### Calculated transverse speed of sound, bulk modulus and longitudinal speed of sound of crystals of space group C2 that contain oxygen

The values in the table come from SevenNet-0 calculations in SevenNet and give the transverse speed of sound, bulk modulus and longitudinal speed of sound of 11 crystals of space group C2 that contain oxygen. The formula fixes the mean atomic mass, so this column does not depend on the calculations.

```
crystal     mean atomic mass (u)  transverse speed of sound (km/s)  bulk modulus (GPa)  longitudinal speed of sound (km/s)
Si4GeSnO12                 27.54                             3.024                  31                                 4.7
Ti2GeO6                    29.37                             2.497                  17                                 3.9
Na3Li2ReO6                 30.42                             2.784                  61                                 4.9
SnCO4                      32.45                             2.258                  82                                 4.9
AlB2BiO6                   35.36                             1.969                  26                                 3.4
Al2BBiO6                   36.97                             2.726                  82                                 5.1
Al3BiO6                    38.59                             2.708                  69                                 5.0
Sc2TaNbO8                  40.98                             2.961                 133                                 5.8
LaLuSi2O7                  43.82                             3.057                 127                                 6.0
Y2TaNbO8                   48.30                             3.048                 138                                 5.8
LiTaNbAgO6                 48.47                             1.732                  74                                 4.1
```

The bulk modulus ranges from 17 GPa for Ti2GeO6 to 138 GPa for Y2TaNbO8. Where the longitudinal speed of sound is higher, the bulk modulus is mostly higher too. Compared with LiTaNbAgO6, Na3Li2ReO6 has a higher longitudinal speed of sound, 4.9 km/s against 4.1 km/s, but a bulk modulus that is lower, 61 GPa against 74 GPa. The 3 crystals that contain niobium have a mean bulk modulus of 115 GPa, the others a mean of 62 GPa.